Bulk modulus, shear modulus and longitudinal speed of sound across crystals of space group P-4m2

For 15 crystals of space group P-4m2, I ran PBEsol calculations in GPAW and collected the bulk modulus, shear modulus and longitudinal speed of sound in the table below.

| crystal | bulk modulus (GPa) | shear modulus (GPa) | longitudinal speed of sound (km/s) |
|---|---|---|---|
| Cu2BrCl | 58 | 11 | 3.8 |
| InAgSe2 | 55 | 14 | 3.6 |
| Hg2SeS | 55 | 14 | 3.1 |
| Mg2SeS | 53 | 16 | 5.2 |
| GaAgTe2 | 50 | 16 | 3.5 |
| CdHgS2 | 61 | 17 | 3.7 |
| HgZnTe2 | 46 | 18 | 3.2 |
| AlIn5P6 | 71 | 34 | 5.1 |
| Li2Zn2SbP | 57 | 39 | 4.9 |
| Li2Ga2SiGe | 60 | 42 | 5.3 |
| MgZnO2 | 132 | 42 | 6.6 |
| Si3Sn | 76 | 47 | 6.2 |
| Si3Ge | 88 | 59 | 7.3 |
| InAlN2 | 168 | 78 | 7.0 |
| GePbC2 | 139 | 93 | 5.6 |

The longitudinal speed of sound ranges from 3.1 km/s for Hg2SeS up to 7.3 km/s for Si3Ge. There is a tendency for the longitudinal speed of sound to be higher where the bulk modulus is higher.

The trend breaks for CdHgS2 and Mg2SeS. Although CdHgS2 has the higher bulk modulus of the two (61 GPa and 53 GPa), its longitudinal speed of sound is lower, at 3.7 km/s against 5.2 km/s. Split the table into the 3 crystals that contain mercury and the others: the mean longitudinal speed of sound is 3.3 km/s for the first group and 5.3 km/s for the second.